Listed below are 8 crystals of space group R3 that contain silicon. For each, the shear modulus and elastic constant C33 were calculated with SevenNet-l3i5, using SevenNet.

```
crystal        shear modulus (GPa)  C33 (GPa)
Ni4Si3Ge                     29.26        179
Ni6IrRuSi6Ge2                32.91        194
Si3Pb3N8                     38.08        214
Co3IrSi3Ge                   59.39        285
Co3PdSi4                     50.82        285
Co3RuSi3Ge                   68.96        298
Co3PtSi4                     48.30        312
FeCo6RuSi8                   72.40        325
```

FeCo6RuSi8 has the highest shear modulus, with 72.40 GPa. Ni4Si3Ge has the lowest, with 29.26 GPa. In most cases, the crystal with the higher shear modulus also has the higher elastic constant C33. Some pairs break this pattern. Co3IrSi3Ge and Co3PtSi4 form an exception. The shear modulus of Co3IrSi3Ge is 59.39 GPa, against 48.30 GPa for Co3PtSi4. The elastic constant C33 of Co3IrSi3Ge is 285 GPa, which is lower than the 312 GPa of Co3PtSi4.